Computed band gap and electron affinity of films with (11-20) faces

Collected below are the band gap and electron affinity of 13 films with (11-20) faces, obtained from PBEsol calculations carried out with VASP. Geometries were taken from an earlier relaxation with LDA.

| crystal | crystal structure | film | band gap (eV) | electron affinity (eV) |
|---|---|---|---|---|
| MgSiO3(11-20) | R-3 | 9.4 Å | 3.797 | 2.92 |
| Si3Ge(11-20) | P3m1 | 3.8 Å, H-capped | 2.869 | 2.71 |
| MgCdS2(11-20) | P3m1 | 8.1 Å | 2.580 | 3.75 |
| Zn3Cd2Se2S3(11-20) | R3m | 3.9 Å | 2.527 | 3.43 |
| ScInCdO4(11-20) | R3m | 8.5 Å | 1.637 | 3.79 |
| AlInSbAs(11-20) | P3m1 | 4.3 Å | 1.551 | 3.77 |
| Si2Ge3Sn(11-20) | P3m1 | 8.0 Å, H-capped | 1.091 | 3.40 |
| Ba2PCl(11-20) | R-3m | 9.1 Å | 1.082 | 1.91 |
| AlGaInAs3(11-20) | P3m1 | 8.1 Å | 1.021 | 4.08 |
| Hg2TeSe(11-20) | P3m1 | 8.8 Å | 0.790 | 4.36 |
| GaInN2(11-20) | P3m1 | 10.0 Å | 0.775 | 4.57 |
| Al2SbAs(11-20) | R3m | 10.4 Å | 0.428 | 4.57 |
| AlB3As2P2(11-20) | R3m | 8.5 Å | 0.317 | 4.80 |

The band gap ranges from 0.317 eV for AlB3As2P2(11-20) to 3.797 eV for MgSiO3(11-20). The table shows a general tendency for the electron affinity to decrease with increasing band gap, even if individual crystals depart from it. A comparison of MgCdS2(11-20) with Ba2PCl(11-20) runs the other way. With 2.580 eV against 1.082 eV, the band gap of MgCdS2(11-20) is larger, while its electron affinity, 3.75 eV against 1.91 eV, is larger. Consider Si2Ge3Sn(11-20) and Ba2PCl(11-20). Their band gap is practically the same, 1.091 eV against 1.082 eV, but their electron affinity is not, at 3.40 eV against 1.91 eV.